Using VASP with rVV10, I calculated the minimum direct gaps of 9 crystals that contain hydrogen, as listed below. The mean atomic mass was not a result of the calculations but followed from the formula.

```
crystal                mean atomic mass (u)  minimum direct gap (eV)
Te6H2C7 (P-1)                          56.8                    0.411
PbH22C16Br6N2F2 (P-1)                  19.7                    0.792
TeH2C10O2F4 (P-1)                      18.8                    2.301
H2C4SN (P2_1/c)                        12.0                    2.802
H5C5SN3 (P-1)                           9.9                    1.810
H17C20N2ClO4 (P1)                       8.7                    3.146
H3C4O (P2_1/c)                          8.4                    2.682
H3C5 (P2_1/c)                           7.9                    2.365
H4CN2O (P-42_1m)                        7.5                    4.748
```

The mean atomic mass and the minimum direct gap tended to move in opposite directions: where the mean atomic mass was higher, the minimum direct gap was mostly smaller. One exception was H2C4SN: its mean atomic mass was higher than that of H3C5 (12.0 u against 7.9 u), yet its minimum direct gap was larger (2.802 eV against 2.365 eV).

Taking only the 4 crystals that contain oxygen, I got a mean minimum direct gap of 3.219 eV. The others gave a mean of 1.636 eV. The minimum direct gap ranged from 0.411 eV for Te6H2C7 up to 4.748 eV for H4CN2O.